Calculated band gaps of crystals of space group I-42m that contain oxygen

For 8 crystals of space group I-42m that contain oxygen, the table gives the band gaps. These are calculated values, obtained with HSEsol in the unnamed code. The crystal structures were relaxed beforehand with PBE, a different method from the one used for the values here. The mean atomic mass in the table is taken from the formula, not from the calculations.

```
crystal,mean atomic mass (u),band gap (eV)
LuScAl2O6,37.0,4.71
Zr2TiSnO8,39.8,3.54
LuYAl2O6,41.4,5.37
LaLuAl2O6,46.4,5.31
Zr3HfO8,48.3,5.73
TiTa2SnO8,54.7,1.32
Hf3TiO8,59.3,5.01
Hf3SnO8,65.2,5.11
```

The band gap spans a range from 1.32 eV for TiTa2SnO8 up to 5.73 eV for Zr3HfO8, which mark the smallest and largest values in the set. Within this table, the band gap and the mean atomic mass look unrelated. The 3 crystals that contain titanium have a mean band gap of 3.29 eV. The others average 5.25 eV.